Survey of crystals that contain gallium with respect to minimum direct gaps

The table below lists the minimum direct gaps of 10 crystals that contain gallium, calculated with HSEsol in VASP. The crystal structures used in these calculations had previously been relaxed with LDA. Unlike the other columns, the mean atomic mass is derived from the formula alone and was not calculated. It should be borne in mind that these calculations do not show whether every crystal listed can be made. Some are known only as hypothetical structures.

```
crystal             minimum direct gap (eV)  mean atomic mass (u)
Ga2AsP (P3m1)                         1.851                    61
GaAlSb2 (P3m1)                        0.902                    85
Ga2InAs3 (Imm2)                       1.069                    80
Ga3SbAsP (Imm2)                       1.164                    73
Al3Ga3Sb5As (P3m1)                    0.281                    81
Ga3Sb2As (I-4m2)                      0.860                    88
GaPO4 (P3_121)                        6.849                    27
ZnGa2Se2S2 (Cmm2)                     2.431                    61
GaIn3As4 (P-43m)                      0.694                    89
GaInAsP (P3m1)                        1.218                    73
```

At the two ends of the range in minimum direct gap are Al3Ga3Sb5As, with 0.281 eV, and GaPO4, with 6.849 eV. There is a general tendency for the mean atomic mass to be lower in crystals with a larger minimum direct gap. Not every pair follows the trend, however. Ga3Sb2As has a larger minimum direct gap than Al3Ga3Sb5As, with 0.860 eV compared with 0.281 eV, but its mean atomic mass of 88 u is higher than the 81 u of Al3Ga3Sb5As. The 7 crystals that contain arsenic have a mean minimum direct gap of 1.020 eV, compared with 3.394 eV for the remaining ones.